Using CP2K with LDA, we computed the band gap, electron affinity and ionisation energy of 9 films with (11-20) faces that contain selenium, and the table reports the results. The calculations start from structures that had been relaxed with PBEsol.

```
crystal,crystal structure,film,band gap (eV),electron affinity (eV),ionisation energy (eV)
MnZnSe2(11-20),P3m1,6.1 Å,0.422,4.620,5.043
MnHgTeSe(11-20),P3m1,4.4 Å,0.681,4.395,5.076
SnPb2Se3(11-20),P-3m1,8.5 Å,0.689,4.019,4.709
Sn2TeSe(11-20),R-3m,4.3 Å,1.009,4.030,5.039
Pb5Se2S3(11-20),R-3m,8.5 Å,1.029,3.812,4.841
Zn3Hg2SeS4(11-20),–,"8 Å, Se at the surface",1.453,4.375,5.828
Sc2SeSO(11-20),P6_3mc,7.1 Å,1.619,3.555,5.174
Zn3Cd2SeS4(11-20),R3m,5.9 Å,1.885,4.081,5.966
MgZnSe2(11-20),R3m,10.2 Å,2.012,3.937,5.949
```

In general, the ionisation energy is higher where the band gap is larger, with some exceptions. Pb5Se2S3(11-20) runs against this trend. Its band gap is larger than that of MnHgTeSe(11-20) (1.029 eV against 0.681 eV), yet its ionisation energy is lower (4.841 eV against 5.076 eV).

Averaged over the 4 crystals that contain sulfur, the band gap is 1.496 eV. For the remaining crystals, the average is 0.963 eV. Among these crystals, MgZnSe2(11-20) has the largest band gap, 2.012 eV, and MnZnSe2(11-20) the smallest, 0.422 eV.